Here we look at 15 crystals of three elements. Their transverse speed of sound, volume per atom and density were calculated in SevenNet with SevenNet-l3i5, and the table below shows the results.

```
crystal                transverse speed of sound (km/s)  volume per atom (Å³)  density (g/cm³)
SrZnPt (Ima2)                                     1.405                  22.6              8.5
K3TlCl4 (Pm-3m)                                   1.725                  33.4              2.9
W2MoN3 (P-6m2)                                    2.708                  10.4             13.5
Ta6HgSn (Pm-3)                                    1.514                  18.9             15.5
ZnIn2S4 (I-4)                                     2.043                  25.0              4.0
TaIrO4 (Cmmm)                                     2.740                  11.5             10.6
CoNiB2 (P2_1/m)                                   3.466                   7.9              7.3
TiNiSi (half-Heusler)                             3.251                  14.3              5.2
TiNbAl4 (Amm2)                                    3.128                  16.1              4.3
Nb2VB6 (R-3m)                                     4.930                   9.0              6.2
SiGe3Sn2 (Cm)                                     2.090                  26.5              5.0
Fe2Si3Ge (I4mm)                                   3.050                  13.0              5.7
HfGeO4 (I4_1md)                                   3.524                  11.3              7.7
AlGaS3 (R-3)                                      2.782                  18.1              3.5
AlGaCu (half-Heusler)                             2.091                  16.3              5.5
```

The transverse speed of sound ranges from 1.405 km/s for SrZnPt up to 4.930 km/s for Nb2VB6. If you plot the transverse speed of sound against the volume per atom, most points follow a falling trend, so a larger volume per atom usually means a lower transverse speed of sound.

Not every pair follows the trend. Compare TiNiSi and W2MoN3: the volume per atom is 14.3 Å³ for TiNiSi and 10.4 Å³ for W2MoN3, while the transverse speed of sound is 3.251 km/s and 2.708 km/s, so here the transverse speed of sound is higher for the crystal whose volume per atom is larger. A further exception is TiNbAl4. Its volume per atom of 16.1 Å³ is larger than that of TaIrO4, which has 11.5 Å³, but its transverse speed of sound is higher, at 3.128 km/s compared with 2.740 km/s.